For this part of the report, 9 films that contain indium were calculated with PW91 in GPAW 26.7.0, and their band gap, ionisation energy and electron affinity are given in the table. Before these calculations, all structures had been relaxed with PBE.

```
crystal           crystal structure                     film  band gap (eV)  ionisation energy (eV)  electron affinity (eV)
GaInSbAs(11-20)                P3m1                    8.7 Å            0.9                    4.76                     3.8
GaInAsP(010)                     Cm                   10.3 Å            1.0                    5.00                     4.0
InBi(110)                         –  10 Å, Bi at the surface            0.2                    4.23                     4.0
InSb(110)               zinc blende                   18.8 Å            0.3                    4.38                     4.1
In2AsP(11-20)                   R3m                    8.6 Å            1.0                    5.11                     4.1
AlInCu2O4(11-20)              P-3m1                    7.8 Å            0.3                    4.55                     4.3
GaIn2As2P(100)                 Imm2                    6.3 Å            0.5                    5.05                     4.5
InN(11-20)                 wurtzite                    7.2 Å            0.5                    5.43                     4.9
GaInS3(11-20)                   R3c                    6.4 Å            1.1                    6.15                     5.0
```

Crystals with a larger band gap tended to have a higher ionisation energy as well. This did not hold for GaInAsP(010) and InN(11-20). The band gap of GaInAsP(010) was larger, 1.0 eV against 0.5 eV, yet its ionisation energy was lower, 5.00 eV against 5.43 eV. The mean band gap was 0.9 eV for the 4 crystals that contain gallium and 0.5 eV for the remaining ones. The band gap ranged from 0.2 eV for InBi(110) to 1.1 eV for GaInS3(11-20).